We computed the mean nearest-neighbour distance, density and shear modulus of 19 crystals of space group P3m1 that contain bismuth with PET-MAD-S 1.6 in UPET. The values are listed below.

| crystal | mean nearest-neighbour distance (Å) | density (g/cm³) | shear modulus (GPa) |
|---|---|---|---|
| Al2Ga3BiN6 | 1.9517 | 6.26 | 46.1 |
| AlGa3Bi2As2 | 2.5389 | 6.11 | 30.4 |
| Al2BiAs | 2.5460 | 5.12 | 29.5 |
| AlInBiAs | 2.5815 | 5.84 | 23.4 |
| GaInBiP | 2.6012 | 6.13 | 17.1 |
| Ga2InBi2P | 2.6023 | 6.50 | 21.5 |
| InCuPdBi | 2.6737 | 10.02 | 21.1 |
| InCu2Pd2SnBi2 | 2.6739 | 10.01 | 24.5 |
| ZnSiBi2 | 2.6883 | 6.83 | 18.8 |
| Cd4BiAsCl2 | 2.7102 | 5.26 | 5.5 |
| CdSiBi2 | 2.7346 | 6.70 | 7.8 |
| Al2GaBi3 | 2.7557 | 6.43 | 24.0 |
| GaInBiSb | 2.7697 | 6.37 | 22.5 |
| Ga2InBi3 | 2.7758 | 7.14 | 21.9 |
| AuPdSnBi | 2.7760 | 11.39 | 13.9 |
| GaInBi2 | 2.7983 | 7.09 | 17.8 |
| Au3PtSn2Bi2 | 2.8085 | 12.58 | 15.5 |
| In3Au7Sn2Bi3 | 2.8548 | 11.69 | 3.4 |
| InAg9SnBi | 2.9615 | 10.07 | 16.5 |

Among the crystals in the table, Al2Ga3BiN6 has the highest shear modulus (46.1 GPa) and In3Au7Sn2Bi3 has the lowest shear modulus (3.4 GPa). In most cases, a larger mean nearest-neighbour distance goes together with a lower shear modulus. The trend does not hold for Al2GaBi3 and GaInBiP. Although Al2GaBi3 has the larger mean nearest-neighbour distance of the two (2.7557 Å against 2.6012 Å), its shear modulus is higher than that of GaInBiP (24.0 GPa against 17.1 GPa).